Crystals that contain tin: band gap and effective electron mass

Let's look at 7 crystals that contain tin. We use VASP with rev-vdW-DF2 to calculate their band gap and effective electron mass, and the table sums them up. We don't relax the structures in these runs. That step uses PBE, a different method, and happens first. We work out the mean atomic mass from the formula, so it isn't a result of the calculations.

| crystal | band gap (eV) | mean atomic mass (u) | electron mass (mₑ) |
|---|---|---|---|
| CsRbSnBrCl5 (Imm2) | 2.10 | 66.03 | 0.54 |
| TiSnPb2O6 (P4mm) | 2.06 | 67.70 | 0.55 |
| CsRbSnBr2Cl4 (I-4m2) | 1.91 | 70.97 | 0.51 |
| NaLaSn2O6 (I-42m) | 1.69 | 49.53 | 0.30 |
| CsRbSnBr4Cl2 (I-4m2) | 1.44 | 80.84 | 0.45 |
| CaSn2PbO6 (P4/mmm) | 1.19 | 58.07 | 0.22 |
| Ge2SnN4 (R3m) | 0.75 | 45.71 | 0.12 |

When the band gap goes up, the effective electron mass mostly goes up with it. One exception shows up with CsRbSnBrCl5 and TiSnPb2O6: CsRbSnBrCl5 has the larger band gap (2.10 eV against 2.06 eV), and still its effective electron mass is smaller, 0.54 mₑ against 0.55 mₑ.

Of all these crystals, Ge2SnN4 shows the smallest effective electron mass at 0.12 mₑ, while TiSnPb2O6 reaches 0.55 mₑ, the largest effective electron mass here. If we split the table, the 3 crystals that contain chlorine average 0.50 mₑ in effective electron mass, while the rest average 0.30 mₑ.